### Calculated outward shift of the neighbours, maximum shift of a host atom and defect formation energy of cadmium vacancies in crystals that contain sulfur

This table contains outward shift of the neighbours, maximum shift of a host atom and defect formation energy of 9 cadmium vacancies in crystals that contain sulfur, computed at the PET-OMat-S level with UPET.

| crystal | crystal structure | defect | mean outward shift of neighbours (Å) | max. shift of a host atom (Å) | defect formation energy (eV) |
|---|---|---|---|---|---|
| Cd4Hg2TeS5 | Cm | Cd vacancy (site 1 of 4), cell of 23 atoms | −0.040 | 0.21 | 3.4 |
| ZnCd2SeS2 | I-4m2 | Cd vacancy, cell of 29 atoms | −0.399 | 0.85 | 3.0 |
| CdHgSeS | P3m1 | Cd vacancy, cell of 35 atoms | −0.215 | 0.25 | 3.0 |
| CdHgTeS | P3m1 | Cd vacancy, +0.8% biaxial strain in the (0001) plane, cell of 35 atoms | −0.355 | 0.41 | 1.9 |
| Be3Cd3SeS5 | P3m1 | Cd vacancy (site 2 of 3), cell of 35 atoms | −0.158 | 0.23 | 2.8 |
| Cd5Se4S | Imm2 | Cd vacancy (next to 4 Se), cell of 29 atoms | −0.166 | 0.22 | 3.3 |
| Cd4Te2SeS | R3m | Cd vacancy (next to 1 S and 3 Se), cell of 31 atoms | −0.114 | 0.18 | 2.9 |
| MgZnCd2TeS3 | Pm | Cd vacancy (next to 3 S and 1 Te), cell of 31 atoms | −0.146 | 0.24 | 3.1 |
| ZnCd2S3 | Imm2 | Cd vacancy, cell of 29 atoms | −0.072 | 0.15 | 3.9 |

Of the listed crystals, the Cd vacancy in ZnCd2SeS2 has the largest maximum shift of a host atom, at 0.85 Å, and the Cd vacancy in ZnCd2S3 the smallest, at 0.15 Å. Where the maximum shift of a host atom is larger, the outward shift of the neighbours is usually smaller. Not all crystals follow this pattern. For the Cd vacancy in MgZnCd2TeS3, the maximum shift of a host atom is 0.24 Å and thus larger than the 0.22 Å of the Cd vacancy in Cd5Se4S, while the outward shift of the neighbours of the Cd vacancy in MgZnCd2TeS3 (−0.146 Å) is larger than that of the Cd vacancy in Cd5Se4S (−0.166 Å).